### Calculated values: elastic constant C11, Poisson's ratio and volume per atom of crystals that contain selenium

All values in the table were calculated with SevenNet-0+D3(BJ) in SevenNet and give the elastic constant C11, Poisson's ratio and volume per atom of 7 crystals that contain selenium.

```
crystal            C11 (GPa)  Poisson's ratio  volume per atom (Å³)
ZnSe (wurtzite)        95.58             0.34                 22.78
BiSb3Te3Se3 (R3m)      65.90             0.37                 29.33
InSb3Te4Se2 (R3m)      58.02             0.40                 29.23
GaTlSeS (P3m1)         66.86             0.35                 25.27
ZrSe2 (CdI2 type)      90.65             0.27                 24.24
BiSbTeSe2 (R3m)        69.21             0.35                 28.90
Bi2Se3 (R3m)           63.82             0.35                 28.40
```

- Crystals with a higher elastic constant C11 tend to have a lower Poisson's ratio.
- Against this tendency, ZnSe has a higher elastic constant C11 than ZrSe2 (95.58 GPa and 90.65 GPa) and still a higher Poisson's ratio (0.34 and 0.27).
- ZnSe has the highest elastic constant C11 in the table (95.58 GPa), and InSb3Te4Se2 has the lowest elastic constant C11 (58.02 GPa).
- Averaged over the 3 crystals that contain tellurium, the elastic constant C11 is 64.38 GPa. The remaining crystals average 79.23 GPa.

These calculations do not show whether all of these crystals can be made, and some exist only on paper.